For 6 crystals of space group P-6m2 that contain iridium, the densities of states near the Fermi level were determined by calculation. The method was PBEsol and the code was FLEUR. Structural relaxation was carried out beforehand at the r2SCAN level. The column for mean atomic mass is taken from the formula and is not a result of the calculations.

| crystal | DOS within 0.2 eV of the Fermi level (states/eV per atom) | mean atomic mass (u) |
|---|---|---|
| IrRu7 | 0.77 | 112.5 |
| TaNbIr6 | 0.37 | 178.4 |
| Ir3Ru3W2 | 0.51 | 155.9 |
| NbIr6Mo | 0.49 | 167.8 |
| NbIr6W | 0.46 | 178.8 |
| TiNbIr6 | 0.57 | 161.8 |

Across the table, the density of states near the Fermi level spans from 0.37 states/eV per atom in TaNbIr6 up to 0.77 states/eV per atom in IrRu7. The mean atomic mass and the density of states near the Fermi level broadly move in opposite directions: where the former is higher, the latter is usually lower. Comparing NbIr6W with TaNbIr6 illustrates a departure from the trend. With a mean atomic mass of 178.8 u against 178.4 u, NbIr6W might be expected to follow the pattern, yet its density of states near the Fermi level of 0.46 states/eV per atom is higher than the 0.37 states/eV per atom found for TaNbIr6.